# Volume per atom and band gap of crystals of three elements

Logged here are 19 crystals of three elements with their volume per atom and band gap, computed at the r2SCAN level using VASP 6.6.1.

```
crystal      structure  volume per atom (Å³)  band gap (eV)
TiTa2Al9          C2/m                15.624           0.00
Ni2PtSi4          R-3m                13.552           0.00
Hg4TeS3          P-43m                28.376           0.00
Cd4PbTe5          C2/m                29.334           0.00
Sn6CO             P312                21.751           0.00
V4MoSi3         I4/mcm                13.254           0.00
LuAuSn          P6_3mc                22.718           0.00
CsTaTe3       P6_3/mmc                37.452           0.00
GaInSe2           I222                26.113           0.22
InTl7Te4          P3m1                35.682           0.25
Ag8SnSe6        Pmn2_1                23.232           0.37
AlAuO2        P6_3/mmc                11.120           0.99
SrPbS2          P4/mmm                27.104           1.22
BaTeS2         P-42_1m                27.583           1.50
AgPO3              R-3                10.527           1.62
TaNbO5            Cmcm                18.842           1.74
Ca2TeSe           R-3m                29.313           1.96
Zn3Se2S           Imm2                21.621           2.07
RbNaSe    half-Heusler                35.839           2.28
```

Band gap and volume per atom do not appear to be connected in any clear way across these crystals. Volume per atom runs from 10.527 Å³ for AgPO3 up to 37.452 Å³ for CsTaTe3.